# Films with (100) faces: surface energy and mean nearest-neighbour distance

This table holds surface energy and mean nearest-neighbour distance of 12 films with (100) faces. Each value is a PBEsol result from GPAW 26.7.0.

| crystal | crystal structure | film | surface energy (J/m²) | mean nearest-neighbour distance (Å) |
|---|---|---|---|---|
| NiPtSiGe(100) | Pmn2_1 | 7.1 Å | 1.70 | 2.333 |
| HfNiSiGe(100) | Pmn2_1 | 3.9 Å | 1.48 | 2.415 |
| MoAs2(100) | C2/m | 11.9 Å | 1.35 | 2.543 |
| LaAl2Pd2(100) | P4/nmm | 8.8 Å | 1.32 | 2.595 |
| Al4GaAs5(100) | I-4 | 9.0 Å | 1.25 | 2.491 |
| ZrS2(100) | Pca2_1 | 12.8 Å | 1.07 | 2.461 |
| GaCoAgSb(100) | Pmn2_1 | 7.8 Å | 0.98 | 2.454 |
| PtBi2(100) | I4/mmm | 6.8 Å | 0.69 | 2.777 |
| Zr4As4C(100) | I4/mmm | 9.3 Å | 0.67 | 2.448 |
| SnPb2TeSe2(100) | Imm2 | 6.5 Å | 0.50 | 2.919 |
| GaSb(100) | I-4m2 | 5.5 Å | 0.29 | 2.883 |
| Cd2TeSe(100) | Pmn2_1 | 4.5 Å | 0.25 | 2.610 |

The mean nearest-neighbour distance ranges from 2.333 Å for NiPtSiGe(100) to 2.919 Å for SnPb2TeSe2(100). Surface energy and mean nearest-neighbour distance tend to move in opposite directions. A higher surface energy usually comes with a smaller mean nearest-neighbour distance. LaAl2Pd2(100) and Zr4As4C(100) go against this. LaAl2Pd2(100) has the higher surface energy (1.32 J/m² against 0.67 J/m²), yet its mean nearest-neighbour distance is larger: 2.595 Å against 2.448 Å.